The following table holds the shear modulus, effective electron mass and transverse speed of sound of 7 crystals that contain germanium. All values come from calculations with PBEsol in SIESTA.

| crystal | structure | shear modulus (GPa) | electron mass (mₑ) | transverse speed of sound (km/s) |
|---|---|---|---|---|
| Zn2Cd2GeSnO8 | Pmm2 | 41.2 | 0.15 | 2.529 |
| ZnCdGeO4 | Pmma | 60.6 | 0.16 | 3.103 |
| MgGeN2 | R-3m | 152.3 | 0.38 | 5.339 |
| RbKGeF6 | P3m1 | 16.5 | 0.70 | 2.046 |
| KNaGeF6 | F-43m | 19.1 | 0.72 | 2.520 |
| TlAgGeF6 | F-43m | 6.5 | 0.83 | 1.100 |
| NaTlGeF6 | F-43m | 14.9 | 1.91 | 1.772 |

The shear modulus spans from 6.5 GPa for TlAgGeF6 to 152.3 GPa for MgGeN2. Sorting the crystals by shear modulus gives exactly the same order as sorting them by transverse speed of sound, without exception. Averaging over the 4 crystals that contain fluorine, we obtain a shear modulus of 14.2 GPa. The remaining crystals average 84.7 GPa.